The refractive index at 193 nm and formation energy of crystals that contain barium

For this report, the refractive index at 193 nm and formation energy of 7 crystals that contain barium were calculated with HSE06 using VASP, and the results are collected in the following table.

| crystal | structure | refractive index at 193 nm | formation energy (eV/atom) |
|---|---|---|---|
| Ba2HfTiO6 | Fm-3m | 1.88 | -3.42 |
| Ba2BiSbO6 | R-3 | 1.95 | -2.10 |
| Ba3SnO4 | Amm2 | 2.00 | -2.31 |
| Ba3PbO4 | Amm2 | 2.01 | -2.25 |
| Ba2HfTiO6 | P4/mmm | 2.03 | -3.40 |
| Ba3CdO4 | Amm2 | 2.07 | -2.16 |
| Ba2TaBiO6 | C2/m | 2.64 | -2.62 |

At 2.64, the refractive index at 193 nm of Ba2TaBiO6 is the highest in the table, whereas Ba2HfTiO6 (Fm-3m) has the lowest refractive index at 193 nm, with 1.88. Comparing the formation energy with the refractive index at 193 nm, no clear relation between the two can be seen for these crystals.